### Calculated band gap and volume per atom of crystals of space group R3m that contain oxygen

For 10 crystals of space group R3m that contain oxygen, the table gives the band gap and volume per atom as calculated with LDA in Quantum ESPRESSO 7.5. The mean atomic mass is listed for reference. It was not computed. It is fixed by the formula.

\begin{tabular}{lrrr}
\hline
crystal & band gap (eV) & mean atomic mass (u) & volume per atom (Å³) \\
\hline
CaHfO2F2 & 5.491 & 48.1 & 11.61 \\
Al2O3 & 4.295 & 20.4 & 8.91 \\
AlGaO3 & 3.207 & 28.9 & 9.34 \\
BaSrCuBrO2 & 2.402 & 66.7 & 22.68 \\
AlInO3 & 2.396 & 38.0 & 10.60 \\
BaTiO3 & 2.128 & 46.6 & 12.30 \\
ZnAlGaO4 & 2.077 & 32.3 & 10.04 \\
WO2 & 0.995 & 71.9 & 11.05 \\
RuAsO3 & 0.000 & 44.8 & 12.45 \\
ZnCdO2 & 0.000 & 52.4 & 13.33 \\
\hline
\end{tabular}

Now compare volume per atom and mean atomic mass. Crystals with a larger volume per atom mostly have a higher mean atomic mass as well. This is a tendency, not a strict rule. Not every pair follows the trend. For RuAsO3 the volume per atom is 12.45 Å³ and the mean atomic mass is 44.8 u. For WO2 they are 11.05 Å³ and 71.9 u. So RuAsO3 has the larger volume per atom, but its mean atomic mass is lower.

Now group the crystals. Take the 4 that contain aluminium. Their volume per atom averages 9.72 Å³. For the rest, the average is 13.90 Å³. In this set, BaSrCuBrO2 has the largest volume per atom: 22.68 Å³. Al2O3 lies at the other end, with 8.91 Å³. Band gaps calculated with LDA are usually smaller than measured ones.